**Table of minimum direct gaps for crystals that contain nitrogen**

The following table gives minimum direct gaps for 8 crystals that contain nitrogen, as calculated by VASP at the HSE06 level. Input structures: relaxed with r2SCAN. The mean atomic mass is not a calculated result. It follows from the chemical formula.

| crystal | mean atomic mass (u) | minimum direct gap (eV) |
|---|---|---|
| YSc2InN4 (Pmmm) | 43.7 | 1.813 |
| ZnMoN2 (P6_3/mmc) | 47.3 | 2.383 |
| Y2Sc5InN8 (C222) | 39.3 | 1.524 |
| TaZn2N3 (Cmc2_1) | 59.0 | 3.554 |
| Ge2SiN4 (P2_1/m) | 32.8 | 4.577 |
| Sc3AlN4 (C2/m) | 27.2 | 1.409 |
| ScGa5N6 (P-4m2) | 39.8 | 3.155 |
| AlN (wurtzite) | 20.5 | 5.615 |

Minimum direct gap ranges from 1.409 eV for Sc3AlN4 to 5.615 eV for AlN. There is no evident relation between minimum direct gap and mean atomic mass among these crystals. For the 4 entries that contain scandium, the mean minimum direct gap is 1.975 eV. It is 4.032 eV for all other entries.